For 8 crystals that contain bromine, the band gaps were calculated with r2SCANh. The program used was VASP. The table below shows the results. The crystal structures were relaxed beforehand with a different method, PBEsol. Only the mean atomic mass does not come from the calculations. It is computed from the formula.

| crystal | structure | mean atomic mass (u) | band gap (eV) |
|---|---|---|---|
| Sr2TiBr2N2 | I4/mmm | 58.7 | 0.892 |
| CaBr2 | fluorite | 66.6 | 5.014 |
| RbCaBr3 | cubic perovskite | 73.1 | 5.489 |
| RbBr | CsCl type | 82.7 | 5.618 |
| Na3LiBr4 | Pm-3m | 49.4 | 5.793 |
| NaLiBr2 | P4/mmm | 47.4 | 5.991 |
| NaLi3Br4 | Pm-3m | 45.4 | 6.270 |
| LiBr | rock salt | 43.4 | 6.685 |

The largest band gap in the table belongs to LiBr (6.685 eV), and the smallest to Sr2TiBr2N2 (0.892 eV). The table shows a tendency for the mean atomic mass to decrease as the band gap increases. Some crystals do not fit this tendency. The tendency does not hold for RbBr and Sr2TiBr2N2. For RbBr, the band gap is 5.618 eV and the mean atomic mass is 82.7 u. For Sr2TiBr2N2, they are 0.892 eV and 58.7 u. So RbBr has the larger band gap but the higher mean atomic mass. If we take the 4 crystals that contain lithium, their average band gap is 6.185 eV. The remaining crystals average 4.253 eV.